### Calculated density and band gap of crystals of space group C2/m that contain chlorine

Below are the density and band gap of 9 crystals of space group C2/m that contain chlorine. All values come from calculations with PBEsol in GPAW 26.7.0.

```
crystal      density (g/cm³)  band gap (eV)
BaFe2P2Cl2               4.5            0.0
Rb12IBr10Cl              4.0            3.8
MnBiS2Cl                 5.6            0.2
Bi4PClO4                 8.8            0.2
RbK5Cl6                  2.2            5.1
Ti4Pb2Cl2O9              5.5            2.0
Li4BrCl3                 2.6            5.4
Rb2K3Cl5                 2.8            5.0
In2ICl                   5.2            0.9
```

Of all entries, Bi4PClO4 shows the highest density and RbK5Cl6 the lowest, with 8.8 g/cm³ and 2.2 g/cm³ respectively. Taken over the whole table, a smaller band gap is mostly found together with a higher density. With a density of 5.5 g/cm³, Ti4Pb2Cl2O9 exceeds BaFe2P2Cl2 (4.5 g/cm³) in this respect, yet the band gap of Ti4Pb2Cl2O9, 2.0 eV, is larger than that of BaFe2P2Cl2, 0.0 eV. Of the entries, 3 contain rubidium, and their mean density is 3.0 g/cm³, compared with 5.4 g/cm³ for the remaining crystals. The band gaps here come from PBEsol, which usually gives values smaller than measured. These results do not show whether each crystal can be made. Some are known only on paper.